## Calculated lattice parameter a and density for crystals with the Heusler structure

The values in the following table are the lattice parameter a and density of 14 crystals with the Heusler structure. I obtained them from PBEsol calculations carried out in VASP 6.6.1.

```
crystal	a (Å)	density (g/cm³)
Ni2AuPb	6.210	14.464
MnPt2Sb	6.413	14.274
MnW2Si	6.018	13.739
MgAlIr2	6.051	13.065
Zn2AuPd	6.143	12.440
Lu2TlAg	7.184	11.863
ScTaRu2	6.290	11.426
AgPd2Sn	6.392	11.174
SrTlHg2	7.529	10.789
LuInAg2	6.791	10.722
InNi2Ge	6.039	9.194
CaHoPd2	6.922	8.369
LiZn2Ni	5.781	6.751
Li2CdSi	6.257	4.186
```

No crystal here exceeds the density of Ni2AuPb, which is 14.464 g/cm³, and none falls below that of Li2CdSi, which is 4.186 g/cm³. I find no clear connection between density and lattice parameter a among these crystals.